# Results for crystals that contain nitrogen: minimum direct gaps

Below you find the minimum direct gaps for 11 crystals that contain nitrogen. The numbers are calculated values. We used PBE0 in the unnamed plane-wave code. The crystal structures were relaxed beforehand with a different method, PBEsol. Unlike the other columns, the mean atomic mass depends only on the formula.

```json
[
  {"crystal": "AlGaIn4N6", "structure": "P3m1", "minimum direct gap (eV)": 1.79, "mean atomic mass (u)": 53.3},
  {"crystal": "ScInN2", "structure": "R-3m", "minimum direct gap (eV)": 3.35, "mean atomic mass (u)": 46.9},
  {"crystal": "ScInN2", "structure": "P4/mmm", "minimum direct gap (eV)": 2.77, "mean atomic mass (u)": 46.9},
  {"crystal": "Sc2GaInN4", "structure": "P2_1/m", "minimum direct gap (eV)": 3.32, "mean atomic mass (u)": 41.3},
  {"crystal": "Sc3InN4", "structure": "R-3m", "minimum direct gap (eV)": 3.55, "mean atomic mass (u)": 38.2},
  {"crystal": "Si3Ge3N8", "structure": "Pm", "minimum direct gap (eV)": 5.65, "mean atomic mass (u)": 29.6},
  {"crystal": "Ca2VN3", "structure": "C2/c", "minimum direct gap (eV)": 3.62, "mean atomic mass (u)": 28.9},
  {"crystal": "Sc2Al3GaN6", "structure": "Cm", "minimum direct gap (eV)": 5.06, "mean atomic mass (u)": 27.1},
  {"crystal": "ScAlN2", "structure": "R-3m", "minimum direct gap (eV)": 3.44, "mean atomic mass (u)": 25.0},
  {"crystal": "Sc2Al3BN6", "structure": "Cm", "minimum direct gap (eV)": 3.98, "mean atomic mass (u)": 22.1},
  {"crystal": "BC2N", "structure": "P222_1", "minimum direct gap (eV)": 4.10, "mean atomic mass (u)": 12.2}
]
```

The largest minimum direct gap belongs to Si3Ge3N8 (5.65 eV). The smallest minimum direct gap belongs to AlGaIn4N6 (1.79 eV). Crystals with a higher mean atomic mass tend to have a smaller minimum direct gap. Take Si3Ge3N8 and ScAlN2. The mean atomic mass of Si3Ge3N8 is higher, 29.6 u against 25.0 u. But its minimum direct gap is larger, 5.65 eV against 3.44 eV. The 5 crystals that contain indium have a mean minimum direct gap of 2.96 eV. For the others the mean is 4.31 eV.